### Computed energy above the bulk and band gap across sheets that contain oxygen

For 6 sheets that contain oxygen, the energy above the bulk and band gap were calculated in SIESTA at the vdW-DF-C09 level and are listed below.

```
crystal          form  energy above the bulk (J/m²)  band gap (eV)
MoO3         2 layers                          0.47          1.450
MoSnO5   single layer                          0.71          2.252
VBrClO       2 layers                          0.41          0.000
YIO          2 layers                          0.34          3.401
PtO2         4 layers                          0.65          1.317
MgSn3O4  single layer                          0.54          2.764
```

Energy above the bulk and band gap do not appear to be related in any clear way here.